Calculations with PET-OMat-S in UPET provided the mean nearest-neighbour distance, bulk modulus, formation energy and Young's modulus of the 15 crystals of space group Pmmm that contain tungsten collected in the following table.

```
crystal   mean nearest-neighbour distance (Å)  bulk modulus (GPa)  formation energy (eV/atom)  Young's modulus (GPa)
Re7W                                   2.7561                 328                      0.1039                  365.7
RhIrWMo                                2.7626                 297                     -0.2457                  397.5
PtIrWMo                                2.7494                 288                     -0.2781                  397.2
Ru3W                                   2.6952                 287                      0.0718                  369.0
NiPtW2                                 2.6263                 257                     -0.0564                  234.3
CoNiW2                                 2.6451                 253                      0.0583                  258.2
Co3Ni3W2                               2.5188                 248                      0.0060                  266.1
AlIrWMo                                2.6493                 245                     -0.2692                  253.0
CoPdPtW                                2.6923                 241                      0.0285                  274.8
Ta3NbW4                                2.7864                 231                     -0.0631                  191.1
Ta3Nb3W2                               2.8277                 202                     -0.0064                   91.9
W2SiGe                                 2.5871                 197                      0.3542                  157.9
Ta3Nb4W                                2.8362                 186                      0.0056                   70.1
NbV2WSi8                               2.5758                 175                     -0.3920                  308.7
TiAlCoW                                2.6138                 171                     -0.1556                  160.5
```

- In general, the Young's modulus tends to be higher where the bulk modulus is higher.
- NiPtW2 and NbV2WSi8 do not follow the tendency. The bulk modulus is 257 GPa for NiPtW2 and 175 GPa for NbV2WSi8, so higher for NiPtW2, while the Young's modulus of NiPtW2 (234.3 GPa) is lower than that of NbV2WSi8 (308.7 GPa).
- Among the crystals in the table, Re7W has the highest bulk modulus, at 328 GPa, and TiAlCoW has the lowest bulk modulus, at 171 GPa.